Computed maximum zone-centre phonon frequency without LO shift, band gap and effective hole mass across crystals of space group P6_3mc

This page gives calculated maximum zone-centre phonon frequency without LO shift, band gap and effective hole mass for 7 crystals of space group P6_3mc. The calculations were done in VASP 6.6.1 at the r2SCAN+D3(BJ) level.

```
crystal  max. phonon at Γ, no LO shift (cm⁻¹)  band gap (eV)  hole mass (mₑ)
In2TeSe                                214.75           0.58            0.18
WSeS                                   423.12           1.05            0.71
SnSeS                                  331.06           1.07            0.76
Al2TeSe                                451.33           1.25            0.44
BiTeF                                  216.82           1.28            0.44
BiTeCl                                 196.54           1.51            0.80
SnS2                                   364.08           1.59            1.39
```

SnS2 comes out with the largest band gap, at 1.59 eV, while In2TeSe has the smallest band gap, at 0.58 eV. There is a rough trend that the effective hole mass is larger where the band gap is larger. The trend breaks for BiTeF and SnSeS. BiTeF has a band gap of 1.28 eV and SnSeS one of 1.07 eV, yet the effective hole mass is 0.44 mₑ for BiTeF and 0.76 mₑ for SnSeS, so smaller for BiTeF.